Results for crystals that contain aluminium: elastic constant C44, elastic constant C33, Young's modulus and formation energy

For 9 crystals that contain aluminium, the table gives the elastic constant C44, elastic constant C33, Young's modulus and formation energy, all calculated in UPET at the PET-OMat-S level.

| crystal | structure | C44 (GPa) | C33 (GPa) | Young's modulus (GPa) | formation energy (eV/atom) |
|---|---|---|---|---|---|
| YAl8Au4 | I4/mmm | 10.2 | 123.56 | 70.64 | −0.368 |
| Al2GaSb3 | P3m1 | 25.6 | 97.44 | 72.22 | −0.144 |
| Al2Ga3In3As8 | P3m1 | 26.7 | 117.63 | 78.53 | −0.302 |
| AlGaIn2Sb4 | I-4 | 28.9 | 59.60 | 56.41 | −0.122 |
| Al2In2CoAu | R-3m | 37.9 | 92.77 | 84.04 | −0.226 |
| Al3CoNiIr | P3m1 | 47.6 | 345.26 | 144.43 | −0.711 |
| Nb6AlPt | P-4m2 | 52.4 | 289.00 | 172.77 | −0.311 |
| Al4Co2AgRu | I4/mmm | 104.0 | 202.67 | 207.14 | −0.465 |
| Y2ScAlN4 | R-3m | 105.5 | 366.42 | 246.31 | −1.555 |

In most cases, the crystals with a higher Young's modulus also show a higher elastic constant C44. Al2GaSb3 and AlGaIn2Sb4 go against the trend. With 72.22 GPa against 56.41 GPa, Al2GaSb3 has the higher Young's modulus, yet its elastic constant C44 of 25.6 GPa is lower than the 28.9 GPa of AlGaIn2Sb4. At 246.31 GPa, the Young's modulus of Y2ScAlN4 is the highest Young's modulus here. The lowest Young's modulus is that of AlGaIn2Sb4, at 56.41 GPa.

Calculations like these don't show whether all of these crystals can actually be made, and some of them exist only on paper.